### Results for crystals with the half-Heusler structure: band gap, effective hole mass and effective electron mass

Calculated values of band gap, effective hole mass and effective electron mass are reported here for 8 crystals with the half-Heusler structure. All calculations used PBEsol as implemented in FLEUR MaX-R8.1. Prior to these calculations, all structures had been relaxed with r2SCAN.

```
crystal  band gap (eV)  hole mass (mₑ)  electron mass (mₑ)
TiCoBi           0.923           0.661                2.09
ZrCoBi           0.996           1.192                1.66
HfCoBi           0.997           0.384                1.46
TiPdGe           0.683           0.834                1.14
ZrPdGe           0.665           0.519                0.69
LiAlC            0.731           0.423                0.26
ThPdSn           0.326           0.279                0.23
NbRhSi           0.449           0.395                0.18
```

A larger effective electron mass mostly goes with a larger band gap in this table. The tendency does not hold for TiCoBi compared with HfCoBi. With effective electron mass values of 2.09 mₑ and 1.46 mₑ, their band gaps are 0.923 eV and 0.997 eV, so the band gap of TiCoBi is smaller. Along the series TiCoBi 0.923 eV, ZrCoBi 0.996 eV, HfCoBi 0.997 eV, where one element moves down its group, the band gap rises at each step.